Calculated values of the minimum direct gap, ionisation energy and electron affinity are reported for 11 films with (010) faces. VASP was used throughout, with LDA as the method. All calculations were performed on geometries previously relaxed with PBEsol.

```
crystal	crystal structure	film	minimum direct gap (eV)	ionisation energy (eV)	electron affinity (eV)
Sr2Ca2H7F(010)	–	14 Å, F at the surface	2.69	4.0	1.3
SrCaH4(010)	Pmc2_1	13.9 Å	2.69	4.1	1.4
Pb5SeS4(010)	Immm	11.9 Å	0.97	4.6	3.7
GeSnTe2(010)	Cm	8.6 Å	0.54	4.7	4.3
Ge2SnSe3(010)	Cm	6.0 Å	0.59	4.9	4.3
AlIn2As3(010)	Imm2	12.6 Å	0.84	5.2	4.3
AlIn4As2P3(010)	Cm	8.3 Å	1.17	5.4	4.2
Na2SO4(010)	Fddd	12.2 Å	4.28	6.7	2.5
LaTaO4(010)	C2/c	17.1 Å	3.68	7.2	3.5
Ti2GeSnO8(010)	Immm	9.8 Å	0.95	7.8	6.8
YTaO4(010)	P2/c	16.3 Å	4.14	7.9	3.9
```

Crystals with a larger electron affinity tend to have a smaller minimum direct gap. Contrary to this tendency, YTaO4(010) has a larger electron affinity than Sr2Ca2H7F(010) (3.9 eV against 1.3 eV), while its minimum direct gap is larger (4.14 eV against 2.69 eV). The electron affinity ranges from 1.3 eV for Sr2Ca2H7F(010) to 6.8 eV for Ti2GeSnO8(010).